# Crystals that contain silicon: calculated formation energies

The following table gives the formation energies of 9 crystals that contain silicon, as calculated with RPA@r2SCAN in VASP. Structural relaxation had been carried out separately, with r2SCAN, prior to these calculations. The column for the mean atomic mass was determined by the formula of each compound, not by the calculations.

| crystal | mean atomic mass (u) | formation energy (eV/atom) |
|---|---|---|
| Sr2SiGeO6 (P4/mmm) | 37.2 | -2.77 |
| Ca3SiO (Pm-3m) | 32.9 | -1.57 |
| Hf2Co4Si3Ge (Amm2) | 75.0 | -0.54 |
| SiC (P4_2/mnm) | 20.0 | -0.25 |
| VCo2Si2 (I4/mmm) | 45.0 | -0.22 |
| HfTi2SiC4 (P3m1) | 43.8 | -0.19 |
| Ti2VSiC4 (P3m1) | 27.9 | -0.04 |
| AuSi (NiAs type) | 112.5 | 0.30 |
| SiC3N4 (Pm) | 15.0 | 0.35 |

Within this set of crystals, the mean atomic mass and the formation energy showed no clear connection. Averaged over the 4 crystals that contain carbon, the formation energy was -0.03 eV/atom, compared with -0.96 eV/atom for the remaining crystals. The formation energy was highest for SiC3N4, at 0.35 eV/atom, and lowest for Sr2SiGeO6, at -2.77 eV/atom.